**Computed maximum lasting d-shell moment, Sommerfeld coefficient and quasiparticle mass enhancement for crystals of the CsCl type**

For 9 crystals of the CsCl type, we calculated the maximum lasting d-shell moment, Sommerfeld coefficient and quasiparticle mass enhancement with PBEsol+DMFT, using w2dynamics, and the results are collected in the table below. Before these calculations, the structures had been relaxed with PBEsol. DMFT describes the paramagnet at 600 K. No calculation is needed for the mean atomic mass, which follows from the formula of each crystal.

| crystal | max. lasting moment of a d shell (μB) | mean atomic mass (u) | Sommerfeld coefficient γ (mJ/(K²·mol of atoms)) | mass enhancement |
|---|---|---|---|---|
| AlFe | 0.6 | 41.4 | 5.57 | 1.713 |
| NbMo | 0.0 | 94.4 | 1.48 | 1.093 |
| TiCo | 0.4 | 53.4 | 4.83 | 1.596 |
| FeSn | 0.5 | 87.3 | 2.99 | 1.928 |
| MnAl | 2.0 | 41.0 | 21.72 | 4.317 |
| GaNi | 0.0 | 64.2 | 1.06 | 1.194 |
| GaCo | 0.2 | 64.3 | 1.86 | 1.494 |
| TaMo | 0.0 | 138.4 | 1.37 | 1.059 |
| WMo | 0.1 | 139.9 | 1.45 | 1.056 |

The values of the Sommerfeld coefficient span from 1.06 mJ/(K²·mol of atoms), found for GaNi, to 21.72 mJ/(K²·mol of atoms), found for MnAl. As a rule, though not without exceptions, a larger maximum lasting d-shell moment goes along with a larger Sommerfeld coefficient in this set. The trend does not hold for FeSn and TiCo. Although the maximum lasting d-shell moment of FeSn, 0.5 μB, is larger than that of TiCo, 0.4 μB, its Sommerfeld coefficient is smaller, at 2.99 mJ/(K²·mol of atoms) against 4.83 mJ/(K²·mol of atoms).